### Mean nearest-neighbour distance, density and minimum direct gap for a set of crystals that contain scandium

Below are 9 crystals that contain scandium. Their mean nearest-neighbour distance, density and minimum direct gap come from PBE calculations run in Quantum ESPRESSO 7.5. Unlike the other columns, the mean atomic mass comes from the formula, not from the calculations.

| crystal | structure | mean atomic mass (u) | mean nearest-neighbour distance (Å) | density (g/cm³) | minimum direct gap (eV) |
|---|---|---|---|---|---|
| Sc2AlN3 | I-4m2 | 26 | 2.027 | 3.33 | 2.4 |
| Sc3AlN4 | Cmmm | 27 | 2.185 | 4.19 | 0.3 |
| Sc2InBN4 | I-4m2 | 34 | 1.861 | 5.03 | 0.7 |
| Sc2O3 | R-3c | 28 | 2.075 | 3.85 | 4.3 |
| ScTi2CuO6 | I-42m | 30 | 2.017 | 4.66 | 0.8 |
| Sc2AlIn2N5 | I4mm | 42 | 2.159 | 5.95 | 0.6 |
| NaScO2 | R-3m | 25 | 2.223 | 3.45 | 4.7 |
| YScO3 | P3m1 | 36 | 2.167 | 4.81 | 3.9 |
| ScCuS2 | P3m1 | 43 | 2.358 | 3.91 | 1.5 |

No crystal here has a density above that of Sc2AlIn2N5, which is 5.95 g/cm³, and none has one below that of Sc2AlN3, which is 3.33 g/cm³. On the whole, the density rises with the mean atomic mass: where the mean atomic mass is higher, the density tends to be higher too. This does not hold for ScCuS2 against Sc2InBN4. With 43 u its mean atomic mass is higher than the 34 u of Sc2InBN4, but its density is lower: 3.91 g/cm³ compared with 5.03 g/cm³. Why is ScCuS2 less dense than Sc2InBN4 when its atoms are heavier? Its volume per atom is 18.339 Å³, compared with 11.200 Å³ for Sc2InBN4. Since density is mean atomic mass over volume per atom, this difference in volume decides the matter.